The table below lists the lattice parameter c, formation energy and density of states near the Fermi level of 6 crystals of space group P6/mmm, calculated with optB88-vdW in SIESTA.

```
crystal,c (Å),formation energy (eV/atom),DOS within 0.2 eV of the Fermi level (states/eV per atom)
PtPb,5.0816,0.002,0.76
IrPb,4.6318,0.404,0.46
LaZn5,4.2054,-0.333,0.41
CaZn5,4.1582,-0.295,0.34
SrZn5,4.1930,-0.272,0.40
RhPb,4.5771,-0.006,0.41
```

The lattice parameter c is largest for PtPb and smallest for CaZn5, with values of 5.0816 Å and 4.1582 Å. The lattice parameter c and the density of states near the Fermi level tend to rise together: a larger lattice parameter c usually comes with a higher density of states near the Fermi level. Among the 3 crystals that contain lead, the lattice parameter c averages 4.7635 Å, while the others average 4.1855 Å.